We calculated the mean nearest-neighbour distances of 13 crystals of three elements. The method was MACE-MPA-0, and the program was MACE. The mean atomic mass is not a calculated result. It follows from the formula.

| crystal | mean atomic mass (u) | mean nearest-neighbour distance (Å) |
|---|---|---|
| Na6TeC (P-6m2) | 34.69 | 2.7425 |
| TiNbRu2 (P4/mmm) | 85.73 | 2.6762 |
| Ni2PdSn (Heusler) | 85.63 | 2.6364 |
| CeClO (P4/nmm) | 63.86 | 2.6147 |
| Zn2TeSe (P2) | 84.33 | 2.5714 |
| EuFe2As2 (I4/mmm) | 82.70 | 2.4784 |
| GaInP2 (P3m1) | 61.62 | 2.4508 |
| Al3As2P (P3m1) | 43.63 | 2.4275 |
| HfNbC2 (Imma) | 73.85 | 2.2774 |
| Ti4NbN5 (R-3m) | 35.44 | 2.1239 |
| Li2PdO2 (C2/m) | 30.46 | 2.0055 |
| CaTiO3 (R3m) | 27.19 | 1.9875 |
| Li4GeO4 (P-1) | 18.27 | 1.8733 |

The table shows a trend. When the mean atomic mass is higher, the mean nearest-neighbour distance is mostly larger too. Na6TeC and EuFe2As2 are a counterexample. With 82.70 u against 34.69 u, EuFe2As2 has the higher mean atomic mass. But its mean nearest-neighbour distance is smaller: 2.4784 Å, against 2.7425 Å for Na6TeC.